## Band gaps of crystals of space group P-4m2 from calculation

For 12 crystals of space group P-4m2, we calculated the band gaps with AM05, using Elk 10.4.9. The results are given below. The geometries entering these calculations had been relaxed with PBE. The column of mean atomic mass is determined by the formula, not by the calculations.

```
crystal	band gap (eV)	mean atomic mass (u)
Be2SeS	2.44	32.3
ScNbO4	1.86	33.6
GaAlP2	1.58	39.7
Al4AsP3	1.36	34.5
CdZnS2	1.35	60.5
SiSnC2	1.09	42.7
ZrGeO4	0.93	38.0
GaAlAs2	0.80	61.6
ZnCdSe2	0.68	83.9
Cd2TeSe	0.36	107.8
HfTiS4	0.22	59.1
GaInAs2	0.00	83.6
```

Be2SeS has the largest band gap in the table, and GaInAs2 has the smallest band gap. Where the band gap is larger, the mean atomic mass is usually lower. CdZnS2 departs from this trend. Its band gap is larger than that of ZrGeO4 (1.35 eV against 0.93 eV), yet its mean atomic mass is higher (60.5 u against 38.0 u). A further exception involves GaAlAs2 and HfTiS4: GaAlAs2 has the larger band gap (0.80 eV against 0.22 eV for HfTiS4), while its mean atomic mass (61.6 u) is higher than that of HfTiS4 (59.1 u).